## Mean nearest-neighbour distance and work function of films that contain iridium

The table below lists mean nearest-neighbour distance and work function for 10 films that contain iridium. All values were calculated with r2SCAN in the unnamed plane-wave code.

| crystal | crystal structure | film | mean nearest-neighbour distance (Å) | work function (eV) |
|---|---|---|---|---|
| Co3Ni5Ir2Si20(11-20) | – | 9 Å, Ir at the surface | 2.30 | 5.04 |
| CoIrSi4(101) | P4/mmm | 6.4 Å | 2.29 | 5.15 |
| VIr3(311) | Cu3Au type | 6.9 Å | 2.52 | 4.78 |
| NiPd2IrGe2(010) | P2_1/m | 3.8 Å | 2.43 | 4.87 |
| Mn3Ir(0001) | – | 8 Å, Mn at the surface | 2.35 | 5.07 |
| TiIrO4(010) | Cmmm | 9.7 Å | 1.93 | 5.95 |
| CoNi2IrSi6Ge2(11-20) | – | 8 Å, Ir at the surface | 2.34 | 5.03 |
| Ni2Ir7Ru5Si14(110) | – | 15 Å, Ni at the surface | 2.44 | 4.92 |
| ZrTaIr2Si2(100) | Pmn2_1 | 5.8 Å | 2.47 | 4.59 |
| CoNi2IrSi2Ge2(001) | – | 9 Å, Ir at the surface | 2.32 | 4.67 |

Work function and mean nearest-neighbour distance mostly move in opposite directions. Where the work function is larger, the mean nearest-neighbour distance is usually smaller. Ni2Ir7Ru5Si14(110) and CoNi2IrSi2Ge2(001) go against this. Ni2Ir7Ru5Si14(110) has the larger work function, 4.92 eV against 4.67 eV. Yet its mean nearest-neighbour distance is larger, 2.44 Å against 2.32 Å.